This screening covered 9 crystals of space group R-3m. Their elastic constant C12 and elastic constant C13 were computed with PET-MAD-S 1.6 in UPET 0.3.1 and are collected in the table. The mean atomic mass is not a calculated result. It follows directly from the chemical formula.

```
crystal	mean atomic mass (u)	C12 (GPa)	C13 (GPa)
TiCu	55.7	124	99
MgAg4Sb2	99.9	75	48
Zn2Au3	144.3	99	86
GeSnS2	63.9	28	43
V3BiSb	96.7	104	55
AgBiO2	87.2	61	79
La2ZnGaAg4	105.6	76	60
BaCdCl2F2	59.8	62	37
Li4IN	28.1	29	17
```

At the two ends of the elastic constant C13 range stand TiCu, at the top with 99 GPa, and Li4IN, at the bottom with 17 GPa. On the whole, the higher the elastic constant C13, the higher the elastic constant C12. The trend has exceptions. AgBiO2 has a higher elastic constant C13 than MgAg4Sb2 (79 GPa against 48 GPa), yet its elastic constant C12, 61 GPa, is lower than that of MgAg4Sb2, 75 GPa.